Films that contain fluorine: calculated ionisation energy, minimum direct gap, surface energy and electron affinity

The following table summarizes the ionisation energy, minimum direct gap, surface energy and electron affinity of 11 films that contain fluorine, as calculated with VASP at the r2SCAN level.

```
crystal,crystal structure,film,ionisation energy (eV),minimum direct gap (eV),surface energy (J/m²),electron affinity (eV)
AgHF2(11-20),R-3m,9.2 Å,5.98,2.223,0.254,3.76
SrF2(110),fluorite,16.3 Å,6.81,6.334,0.650,0.47
KHF2(100),I4/mcm,14.0 Å,8.66,7.818,0.292,0.85
BeF2(0001),P3_121,10.6 Å,10.16,7.980,0.951,2.20
K2SiF6(110),Fm-3m,11.4 Å,8.77,7.985,0.230,0.78
Rb2SiF6(110),Fm-3m,11.9 Å,8.51,7.704,0.214,0.81
CdF2(111),fluorite,15.6 Å,8.59,4.107,0.476,4.76
NaBF4(001),Cmcm,13.7 Å,9.77,9.181,0.192,0.87
Ca2SF2(10-11),P-3m1,9.0 Å,2.37,1.465,1.338,0.91
LuF3(11-20),P-3m1,5.8 Å,7.81,6.529,0.648,1.28
Cs2YAgF6(110),Fm-3m,10.0 Å,5.95,3.022,0.326,2.95
```

The smallest minimum direct gap is obtained for Ca2SF2(10-11), with 1.465 eV, and the largest for NaBF4(001), with 9.181 eV. A tendency for the ionisation energy to be higher in crystals whose minimum direct gap is larger can be seen in the table. A deviation is observed for LuF3(11-20) compared with CdF2(111). Its minimum direct gap is larger (6.529 eV against 4.107 eV), but its ionisation energy (7.81 eV) is lower than that of CdF2(111) (8.59 eV).